Calculated density of states near the Fermi level and mean nearest-neighbour distance of films that contain cobalt

Below are 10 films that contain cobalt with their density of states near the Fermi level and mean nearest-neighbour distance, all calculated with PBEsol using the unnamed code.

```
crystal        crystal structure                     film  DOS within 0.2 eV of the Fermi level (states/eV per atom)  mean nearest-neighbour distance (Å)
Fe4CoPt5(110)             P4/mmm                    3.8 Å                                                      1.011                               2.5306
Al5CoRu4(110)             P4/mmm                    8.3 Å                                                      0.994                               2.5223
Co3Rh(001)                     –  14 Å, Rh at the surface                                                      1.428                               2.4499
AlCoAg(100)                 I4mm                    4.3 Å                                                      1.501                               2.4422
Al2GaCo3(110)             P4/mmm                    8.0 Å                                                      0.766                               2.4098
CoNiPd(11-20)                  –   8 Å, Pd at the surface                                                      1.198                               2.3981
CoGe(100)                      –  11 Å, Co at the surface                                                      0.717                               2.3409
CoRuSi2(001)                   –   9 Å, Ru at the surface                                                      0.469                               2.3231
CrCoSi2(001)                P2_1                   13.6 Å                                                      0.683                               2.2991
CoAuSi2(100)              Pmn2_1                    5.2 Å                                                      0.476                               2.2590
```

At 1.501 states/eV per atom, the density of states near the Fermi level of AlCoAg(100) is the highest. At 0.469 states/eV per atom, that of CoRuSi2(001) is the lowest. Where the density of states near the Fermi level is higher, the mean nearest-neighbour distance tends to be larger as well. An exception: AlCoAg(100) has a higher density of states near the Fermi level than Fe4CoPt5(110) (1.501 states/eV per atom against 1.011 states/eV per atom), and still its mean nearest-neighbour distance of 2.4422 Å is smaller than that of Fe4CoPt5(110), 2.5306 Å. The mean density of states near the Fermi level is 0.543 states/eV per atom among the 3 crystals that contain silicon and 1.088 states/eV per atom among the rest.